For 14 crystals that contain zinc I calculated the minimum direct gaps with vdW-DF2, running the calculations in SIESTA 5.4.2. The results are in the table that follows. The geometries were fixed in advance by a relaxation with PBE, and these calculations used them as they were. The mean atomic mass is not a result of the calculations. It follows from the formula.

```
crystal	structure	minimum direct gap (eV)	mean atomic mass (u)
ZnAs	Pbca	0.660	70.15
ZnIn4CdO8	F-43m	1.039	54.65
ZnAl4CdO8	F-43m	3.339	29.55
Zn3CdO4	Amm2	0.380	46.57
MgZnAl4O8	F-43m	4.624	23.26
MgZn3O4	P-43m	1.596	35.56
Zn3As2O8	C2/c	2.248	36.46
Zn3P2O8	C2/c	3.436	29.70
Mg4Zn3O7	R3m	2.474	28.95
Sc4ZnCdO8	F-43m	3.047	34.69
Zn3Sb2O8	C2/c	1.492	43.67
SrZnPF	P4/nmm	0.897	50.74
ZnGa4CdO8	F-43m	1.873	41.76
Ba2ZnB6O12	R-3	5.251	28.42
```

On the whole, the minimum direct gap is smaller where the mean atomic mass is higher, though not in every case. Compare ZnIn4CdO8 with Zn3CdO4. Although ZnIn4CdO8 has the higher mean atomic mass, 54.65 u against 46.57 u, its minimum direct gap of 1.039 eV is larger than that of Zn3CdO4, 0.380 eV. The tendency is likewise broken by Zn3P2O8 and Mg4Zn3O7: the mean atomic mass is higher for Zn3P2O8 (29.70 u) than for Mg4Zn3O7 (28.95 u), but the minimum direct gap is larger for Zn3P2O8 (3.436 eV) than for Mg4Zn3O7 (2.474 eV). I find the largest minimum direct gap for Ba2ZnB6O12, 5.251 eV, and the smallest for Zn3CdO4, 0.380 eV.